### Calculated transverse speed of sound, shear modulus and formation energy for crystals of three elements

The 9 crystals of three elements in the table come with their transverse speed of sound, shear modulus and formation energy. These are SevenNet-0 results from SevenNet 0.13.0.

| crystal | transverse speed of sound (km/s) | shear modulus (GPa) | formation energy (eV/atom) |
|---|---|---|---|
| Al4SiO8 (C2/m) | 5.332 | 97.8 | −2.9451 |
| Li2MgAg (Pmmm) | 1.733 | 10.0 | −0.1388 |
| Al2CoRu (P4/mmm) | 2.822 | 55.8 | −0.6752 |
| Zr4TiN5 (Immm) | 3.917 | 104.0 | −1.6986 |
| TaW2Mo (F-43m) | 1.604 | 41.6 | −0.2252 |
| TiTa2N3 (Amm2) | 3.570 | 149.3 | −1.2158 |
| In2Co3Bi2 (C2/m) | 1.708 | 29.7 | 0.0723 |
| Sc2CdO4 (spinel) | 3.300 | 51.2 | −2.8757 |
| Fe2Ni5Pd (Pmmm) | 2.401 | 52.7 | 0.0044 |

Of all entries, In2Co3Bi2 has the highest formation energy, 0.0723 eV/atom. Al4SiO8 has the lowest one, −2.9451 eV/atom. A higher transverse speed of sound mostly goes with a lower formation energy here. Compare Fe2Ni5Pd (transverse speed of sound 2.401 km/s, formation energy 0.0044 eV/atom) with TaW2Mo (transverse speed of sound 1.604 km/s, formation energy −0.2252 eV/atom). Here the crystal with the higher transverse speed of sound has the higher formation energy.